I ran rSCAN calculations in GPAW 26.7.0 for 18 crystals that contain titanium, and the table gives the densities of states near the Fermi level that came out of them. The crystal structures used here had already been relaxed with PBEsol. Unlike the other columns, the mean atomic mass follows from the formula alone.

```
crystal        structure  mean atomic mass (u)  DOS within 0.2 eV of the Fermi level (states/eV per atom)
TiAlTlAs2          P-4m2                    86                                                      0.703
TiCoSi             P-62m                    45                                                      0.648
KTiSe2               R3m                    61                                                      0.325
TiPd2IrSi4            Pm                    71                                                      0.251
TiPd           CsCl type                    77                                                      1.416
TiNiSi2           P4/mmm                    41                                                      0.449
TiH2            fluorite                    17                                                      0.546
TiSi2SnC2           P3m1                    41                                                      0.341
TiFe2BiO6             R3                    46                                                      0.691
TiNbC2              R-3m                    41                                                      0.296
TiTaSi2Ge2            C2                    72                                                      0.265
TiIrRu2Si4            Pm                    69                                                      0.386
HfTiSi2           Pmn2_1                    71                                                      0.239
BaLu2Ti            P-6m2                   134                                                      1.044
TiAl4Ni             Amm2                    36                                                      0.490
ZrTiSe4            I-4m2                    76                                                      0.152
Ti2Ni       antifluorite                    51                                                      1.590
TiNbMo2          Heusler                    83                                                      1.065
```

Of all the crystals here, Ti2Ni has the highest density of states near the Fermi level (1.590 states/eV per atom), while ZrTiSe4 has the lowest (0.152 states/eV per atom). If I sort the crystals by mean atomic mass, the densities of states near the Fermi level show no clear pattern along the list.